For 11 crystals that contain vanadium, formation energy, density, maximum atomic spin moment and mean nearest-neighbour distance were computed with the unnamed plane-wave code at the PBEsol level and are collected below.

```
crystal            formation energy (eV/atom)  density (g/cm³)  max. spin moment of an atom (μB)  mean nearest-neighbour distance (Å)
Hf3VCo4 (Im-3m)                        −0.256            11.87                               1.5                                2.653
LuVCd (Fmm2)                            0.158             9.20                               2.4                                2.890
VPbO3 (P4mm)                           −1.915             7.62                               0.7                                1.929
TiV3Mn4B4 (Amm2)                       −0.525             6.73                               0.4                                2.141
V3As2Se3 (P-62m)                       −0.286             6.58                               0.9                                2.480
NbVSe4 (P2_1/c)                        −0.655             6.40                               1.2                                2.487
V4InAuSe8 (F-43m)                      −0.538             6.31                               1.7                                2.515
Zr2NbVO8 (I-4)                         −2.974             5.88                               1.3                                1.940
TiV2RuO8 (Cm)                          −2.252             4.59                               0.2                                1.814
TiV2MoO8 (Cm)                          −2.441             4.41                               0.9                                1.845
Na2VCS (P-6m2)                          0.142             2.45                               0.8                                2.371
```

In general, maximum atomic spin moment and mean nearest-neighbour distance rise together in this set. This does not hold for TiV2MoO8 and TiV3Mn4B4: TiV2MoO8 has the larger maximum atomic spin moment (0.9 μB against 0.4 μB), but its mean nearest-neighbour distance is smaller (1.845 Å against 2.141 Å). Among all entries, LuVCd has the largest maximum atomic spin moment at 2.4 μB, while TiV2RuO8 has the smallest at 0.2 μB. These results do not establish that every crystal listed can be made, and some are known only from calculations.